This table holds calculated formation energies for 16 crystals of four elements. The method is LDA, and the program is VASP. Mean atomic mass comes from the formula, not from the calculations.

<table>
<tr><th>crystal</th><th>structure</th><th>mean atomic mass (u)</th><th>formation energy (eV/atom)</th></tr>
<tr><td>Al2InSbAs4</td><td>Pm</td><td>73.8</td><td>-0.1391</td></tr>
<tr><td>NiCu7Ag2Pd2</td><td>Pmm2</td><td>77.7</td><td>0.0029</td></tr>
<tr><td>ZrReTe2S2</td><td>P-6m2</td><td>99.5</td><td>-0.7123</td></tr>
<tr><td>Cs2MgPbBr6</td><td>Pmm2</td><td>97.7</td><td>-1.7016</td></tr>
<tr><td>CoPdIr2Si8</td><td>Cmmm</td><td>64.5</td><td>-0.5138</td></tr>
<tr><td>HfTa2NbSi4</td><td>Pmm2</td><td>93.2</td><td>-0.3820</td></tr>
<tr><td>Cs2CoAsI</td><td>Ima2</td><td>105.3</td><td>-0.5377</td></tr>
<tr><td>TaGaCd2P4</td><td>Pmm2</td><td>74.9</td><td>-0.0560</td></tr>
<tr><td>VIrRu2O8</td><td>Cmm2</td><td>47.8</td><td>-1.7154</td></tr>
<tr><td>VTl2CS</td><td>P-6m2</td><td>100.8</td><td>0.2841</td></tr>
<tr><td>CoRuSiGe</td><td>Pmn2_1</td><td>65.2</td><td>-0.4326</td></tr>
<tr><td>SnGeSiC</td><td>P3m1</td><td>57.9</td><td>0.4425</td></tr>
<tr><td>NbIrRu2O8</td><td>Cmm2</td><td>51.3</td><td>-1.7989</td></tr>
<tr><td>Al2Ag2TeSe3</td><td>C2</td><td>79.3</td><td>-0.4951</td></tr>
<tr><td>NiCu7Ag2Pt2</td><td>Pmm2</td><td>92.5</td><td>-0.0144</td></tr>
<tr><td>BiSbTe2Se</td><td>R3m</td><td>133.0</td><td>-0.2304</td></tr>
</table>

The highest formation energy belongs to SnGeSiC (0.4425 eV/atom), the lowest to NbIrRu2O8 (-1.7989 eV/atom). Sorting by formation energy leaves the mean atomic mass without a clear pattern.

With almost equal formation energies, -1.7016 eV/atom and -1.7154 eV/atom, Cs2MgPbBr6 and VIrRu2O8 still differ clearly in mean atomic mass: 97.7 u against 47.8 u. The 3 crystals that contain iridium have a mean formation energy of -1.3427 eV/atom. The others average -0.3055 eV/atom.